Computed values of Poisson's ratio, transverse speed of sound and shear modulus for crystals that contain selenium

My calculations with PET-MAD-S 1.6 in UPET gave the Poisson's ratio, transverse speed of sound and shear modulus of the 10 crystals that contain selenium shown in the table. The mean atomic mass in the table is not a result of my calculations. It follows directly from the formula of each crystal.

```
crystal,structure,Poisson's ratio,transverse speed of sound (km/s),mean atomic mass (u),shear modulus (GPa)
Nb3Se4,P6_3/m,0.22,2.752,85,48
Mg3Se2S,Cmc2_1,0.34,2.479,44,18
Pb2SeS,P3m1,0.11,1.677,131,22
Cd3Te2Se,Imm2,0.35,1.522,112,13
Ba3GeSe4,Pm-3m,0.27,2.209,100,24
Al4Cd2Se7S,R3m,0.33,2.434,66,29
Be2Cd2Te3Se,R3m,0.29,2.060,88,23
SrSnSe2,Imma,0.25,2.346,91,28
Hg4Te3Se,I-42m,0.37,1.240,158,12
GeSe,R3m,0.22,2.017,76,22
```

In general I found that a higher transverse speed of sound goes together with a higher shear modulus, but not in every case. For Mg3Se2S and Ba3GeSe4, the relation is reversed. The transverse speed of sound of Mg3Se2S is higher (2.479 km/s against 2.209 km/s), but its shear modulus is lower (18 GPa against 24 GPa).